For 12 crystals that contain strontium I computed the elastic constant C44 and elastic constant C12 with SevenNet-l3i5+D3(BJ) in SevenNet, and the results are collected in the table below. The mean atomic mass does not depend on the calculations at all, as it is fixed by the formula.

| crystal | structure | mean atomic mass (u) | C44 (GPa) | C12 (GPa) |
|---|---|---|---|---|
| SrSe | rock salt | 83.30 | 15 | 19.6 |
| Sr3TaGa3Si2O14 | P321 | 40.57 | 49 | 65.3 |
| Sr2ScNbO6 | P4/mmm | 40.91 | 60 | 78.0 |
| SrS | rock salt | 59.84 | 20 | 22.1 |
| Sr4Sb2O | I4/mmm | 87.14 | 15 | 30.1 |
| Sr2SiCO6 | R32 | 31.13 | 26 | 55.2 |
| Sr2ScTaO6 | P4/mmm | 49.71 | 65 | 79.9 |
| Sr2TiMnO6 | P4/mmm | 37.40 | 100 | 64.1 |
| Ba2SrNb2O8 | R-3m | 52.01 | 4 | 40.6 |
| Sr5Ta2Nb2O15 | P-3m1 | 51.07 | 29 | 86.6 |
| SrO | rock salt | 51.81 | 51 | 40.0 |
| SrTe | rock salt | 107.61 | 10 | 16.1 |

Of all the entries, Sr2TiMnO6 shows the highest elastic constant C44 (100 GPa) and Ba2SrNb2O8 the lowest (4 GPa). On the whole, a higher elastic constant C44 goes along with a lower mean atomic mass in this set. One pair that goes against the trend is Sr2ScTaO6 and Sr2SiCO6. The elastic constant C44 is 65 GPa for Sr2ScTaO6 and 26 GPa for Sr2SiCO6, while the mean atomic mass is 49.71 u and 31.13 u, so the mean atomic mass of Sr2ScTaO6 is higher despite its higher elastic constant C44. The series SrO 51 GPa, SrS 20 GPa, SrSe 15 GPa, SrTe 10 GPa changes only one element, moving down a group, and the elastic constant C44 decreases each time. Taking only the 9 crystals that contain oxygen, the average elastic constant C44 is 44 GPa, compared with 15 GPa for those that do not.